Using SIESTA 5.4.2 with LDA, we calculated the mean nearest-neighbour distance and density of states near the Fermi level for 20 crystals of space group Amm2. The table shows what came out. We list the mean atomic mass for reference. It is worked out from the formula, not from the calculations.

| crystal | mean atomic mass (u) | mean nearest-neighbour distance (Å) | DOS within 0.2 eV of the Fermi level (states/eV per atom) |
|---|---|---|---|
| ZrTiSi4 | 41.91 | 2.514 | 0.22 |
| TaCuS3 | 68.14 | 2.309 | 0.41 |
| LiTaS3 | 56.81 | 2.288 | 0.02 |
| CuAg4AuSn2 | 116.18 | 2.827 | 0.26 |
| W2MoSiC2 | 85.96 | 2.231 | 0.42 |
| Cu3Au3Sn2 | 127.37 | 2.643 | 0.26 |
| Al3CoNiCu | 43.69 | 2.442 | 0.43 |
| VWO5 | 44.97 | 1.850 | 0.41 |
| GaAgSeS | 72.16 | 2.452 | 0.20 |
| V6BC3 | 35.25 | 2.055 | 0.49 |
| CuAuPd4Sn2 | 115.45 | 2.709 | 0.41 |
| V3CN2 | 32.14 | 1.918 | 0.29 |
| Ir2Ru | 161.84 | 2.658 | 0.98 |
| TaRe2Mo2P5 | 90.01 | 2.428 | 0.49 |
| PdB3P3 | 33.11 | 1.831 | 0.15 |
| Al3NiCuRh | 51.02 | 2.488 | 0.32 |
| SnPbSbCl | 120.78 | 2.984 | 0.32 |
| HfTiSi4 | 56.45 | 2.505 | 0.22 |
| TiTaSi4 | 56.86 | 2.487 | 0.42 |
| Mo6BC3 | 62.25 | 2.247 | 0.55 |

SnPbSbCl has the largest mean nearest-neighbour distance here, 2.984 Å, while PdB3P3 has the smallest mean nearest-neighbour distance, 1.831 Å. The mean nearest-neighbour distance and the mean atomic mass mostly rise together here.

The tendency does not hold everywhere. Compare ZrTiSi4 and W2MoSiC2: the mean nearest-neighbour distance is 2.514 Å for ZrTiSi4 and 2.231 Å for W2MoSiC2, while the mean atomic mass is 41.91 u for ZrTiSi4 and 85.96 u for W2MoSiC2, so the mean atomic mass of ZrTiSi4 is lower. We find a further case in Al3NiCuRh and TaCuS3. With 2.488 Å, the mean nearest-neighbour distance of Al3NiCuRh is larger than the 2.309 Å of TaCuS3, yet the mean atomic mass of Al3NiCuRh, 51.02 u, is lower than that of TaCuS3, 68.14 u.

These calculations say nothing about whether every crystal here can be synthesised. Some of them are known only from calculations.